# Density of states near the Fermi level, volume per atom and formation energy for a set of crystals of space group P-6m2

Listed below are the calculated density of states near the Fermi level, volume per atom and formation energy of 12 crystals of space group P-6m2. The calculations were done with PBEsol in the unnamed code.

```
crystal   DOS within 0.2 eV of the Fermi level (states/eV per atom)  volume per atom (Å³)  formation energy (eV/atom)
Pt6RhIr                                                       1.836                14.803                        0.10
Pt9Mo                                                         1.423                15.099                       −0.03
Co4SiGe                                                       0.967                10.708                       −0.30
LaZnAl                                                        0.961                22.948                       −0.38
Th2Au3Pd                                                      0.776                21.599                       −0.72
Ir3Ru3W2                                                      0.503                14.050                       −0.28
Al3Ni                                                         0.418                14.181                       −0.19
CaLiPb                                                        0.392                25.061                       −0.51
In3Ag                                                         0.389                22.704                        0.02
TaSbS2                                                        0.297                20.297                       −0.84
Zr2CN                                                         0.228                12.281                       −1.31
Nb2VN3                                                        0.145                 9.938                       −1.29
```

Looking down the table, one sees that the formation energy mostly follows the density of states near the Fermi level: crystals with a higher density of states near the Fermi level usually have a higher formation energy. LaZnAl is an exception to this trend: its density of states near the Fermi level is higher than that of In3Ag (0.961 states/eV per atom against 0.389 states/eV per atom), yet its formation energy is lower (−0.38 eV/atom against 0.02 eV/atom). The formation energy ranges from −1.31 eV/atom for Zr2CN to 0.10 eV/atom for Pt6RhIr.